The workflow computed density of states near the Fermi level and formation energy for 13 crystals of space group P3m1 that contain phosphorus. It used PBE as the method and VASP as the program. The results are collected in the following table. The mean atomic mass is not a calculated result. It follows directly from the chemical formula.

```
crystal    DOS within 0.2 eV of the Fermi level (states/eV per atom)  mean atomic mass (u)  formation energy (eV/atom)
AlGa2Sb2P                                                       0.05                    73                      -0.194
Ga4PN3                                                          0.06                    44                      -0.264
AlGa3Sb3P                                                       0.06                    79                      -0.157
Ga2BSbP2                                                        0.14                    56                       0.116
AlSbAsP                                                         0.18                    64                      -0.039
Na4PI2N                                                         0.22                    49                      -0.681
TaPC2                                                           0.26                    59                       0.418
TiTaMoP3                                                        0.41                    70                      -0.895
CoCuSbP                                                         0.53                    69                      -0.090
HfTa3P2C2                                                       0.66                   101                      -0.516
AlCo2Ag2P                                                       0.70                    65                      -0.033
PdPtPI                                                          0.83                   115                      -0.081
EuSnPN                                                          0.90                    79                      -0.025
```

The formation energy is highest for TaPC2 (0.418 eV/atom) and lowest for TiTaMoP3 (-0.895 eV/atom). No clear tendency links the formation energy to the density of states near the Fermi level in these data.